# Results for crystals that contain tantalum: minimum optical phonon frequency and shear modulus

Listed here are the minimum optical phonon frequency and shear modulus of 7 crystals that contain tantalum, as obtained from PET-MAD-S 1.6 calculations run in UPET.

| crystal | min. optical phonon at Γ (cm⁻¹) | shear modulus (GPa) |
|---|---|---|
| ScTaH2 (Pmmm) | 180.7 | 66.95 |
| TaSi4C5 (Imm2) | 139.3 | 126.33 |
| TaNbC2 (Imm2) | 133.3 | 89.74 |
| TaNbSi4 (P2) | 124.7 | 140.40 |
| TiTa2Nb3N6 (Cm) | 96.8 | 119.45 |
| TaSi5C6 (P3m1) | 86.8 | 146.81 |
| TiTa5C6 (C2/m) | 85.8 | 151.34 |

Of the crystals in the table, ScTaH2 has the highest minimum optical phonon frequency (180.7 cm⁻¹) and TiTa5C6 the lowest (85.8 cm⁻¹). Crystals with a higher shear modulus mostly have a lower minimum optical phonon frequency. One exception is TaSi4C5. Its shear modulus is higher than that of TaNbC2 (126.33 GPa against 89.74 GPa), and still its minimum optical phonon frequency, at 139.3 cm⁻¹, is higher than that of TaNbC2, at 133.3 cm⁻¹.